For 7 films with (001) faces, the electron affinity and ionisation energy were calculated with PBE using GPAW 26.7.0, and the results are given in the table. Prior to these calculations, the structures were relaxed with r2SCAN.

| crystal | crystal structure | film | electron affinity (eV) | ionisation energy (eV) |
|---|---|---|---|---|
| CsI3(001) | Pnma | 10.1 Å | 3.985 | 5.908 |
| In3Ru(001) | P4_2/mnm | 3.6 Å | 3.961 | 4.000 |
| InCl(001) | Cmcm | 11.2 Å | 3.281 | 5.064 |
| NaH(001) | rock salt | 12.0 Å | 0.869 | 4.179 |
| IrSi(001) | P2_13 | 4.7 Å | 4.734 | 4.771 |
| ZnS(001) | P4_2/mnm | 11.4 Å | 3.609 | 6.066 |
| SnSe(001) | rock salt | 12.0 Å | 3.442 | 4.146 |

The highest ionisation energy in the table is found for ZnS(001) (6.066 eV), and the lowest ionisation energy for In3Ru(001) (4.000 eV). The electron affinity and the ionisation energy do not appear to be related in any systematic way here. The ionisation energy of CsI3(001) is 5.908 eV, that of In3Ru(001) is 4.000 eV, although their electron affinities are close, at 3.985 eV and 3.961 eV.